Table of lattice parameter c and volume per atom for crystals of space group Cm that contain phosphorus

The following table holds calculated lattice parameter c and volume per atom for 8 crystals of space group Cm that contain phosphorus. We run all calculations with r2SCAN+D3(BJ) in GPAW 26.7.0.

| crystal | c (Å) | volume per atom (Å³) |
|---|---|---|
| AlGa3As2P2 | 6.80 | 21.427 |
| Ga4As3P | 6.84 | 21.979 |
| B2PN | 4.95 | 9.603 |
| AlB3P4 | 5.90 | 13.597 |
| AlGa3P4 | 6.68 | 20.313 |
| Al4As3P | 6.87 | 22.044 |
| AlIn3P4 | 7.07 | 23.976 |
| Al4SbAs2P | 7.01 | 23.489 |

The lattice parameter c ranges from 4.95 Å for B2PN to 7.07 Å for AlIn3P4. The volume per atom and the lattice parameter c put the crystals in one and the same order, with no exception.